Calculated net spin moment per atom and band gap of crystals that contain chlorine

Calculations with RPBE in SIESTA 5.4.2 gave the net spin moment per atom and band gap of the 7 crystals that contain chlorine in this table. Before these calculations, the crystal structures were relaxed with PBE. The mean atomic mass is not a calculated result. It follows from the formula.

```
crystal              mean atomic mass (u)  net moment per atom (μB)  band gap (eV)
K2ReCl6 (Fm-3m)                      53.0                     0.333           1.12
K2ReICl5 (I4mm)                      63.2                     0.333           1.06
K2ReI3Cl3 (Fmm2)                     83.5                     0.333           0.82
K2ReI4Cl2 (I4/mmm)                   93.7                     0.333           0.66
Sc2Mn2N3Cl3 (P-6m2)                  34.8                     0.689           0.00
Mn2In2N3Cl3 (P-6m2)                  48.8                     0.689           0.00
La2Mn2N3Cl3 (P-6m2)                  53.6                     0.736           0.00
```

The mean band gap is 0.92 eV among the 4 crystals that contain rhenium and 0.00 eV among the rest. Where the band gap is larger, the net spin moment per atom tends to be smaller.

Band gaps from RPBE usually fall below measured ones. Some of these crystals exist only on paper, and calculations like these do not show which can be made.